# Crystals of space group Amm2 compared by band gaps

VASP 6.6.1 calculations with HSE06 gave the band gaps of the 10 crystals of space group Amm2 in the table. All crystal structures had been relaxed with PBE before these calculations. The mean atomic mass is taken from the formula, not computed.

| crystal | mean atomic mass (u) | band gap (eV) |
|---|---|---|
| KHf2BiO6 | 70 | 5.0 |
| Cs4Ag2BiSb | 135 | 1.5 |
| TiPN3 | 24 | 1.7 |
| MgTa2SnO8 | 53 | 3.6 |
| In4AsP3 | 78 | 0.9 |
| HfPbO3 | 87 | 3.7 |
| MgZn2CdO4 | 41 | 2.2 |
| Al4P3N | 27 | 0.4 |
| Sr2ZrPbO6 | 57 | 1.8 |
| KNbO3 | 36 | 3.5 |

Here the mean atomic mass gives no clear indication of the band gap. Of all entries, KHf2BiO6 reaches the largest band gap, 5.0 eV, while Al4P3N has the smallest band gap, 0.4 eV. Averaged over the 6 crystals that contain oxygen, the band gap is 3.3 eV, against 1.1 eV for the rest.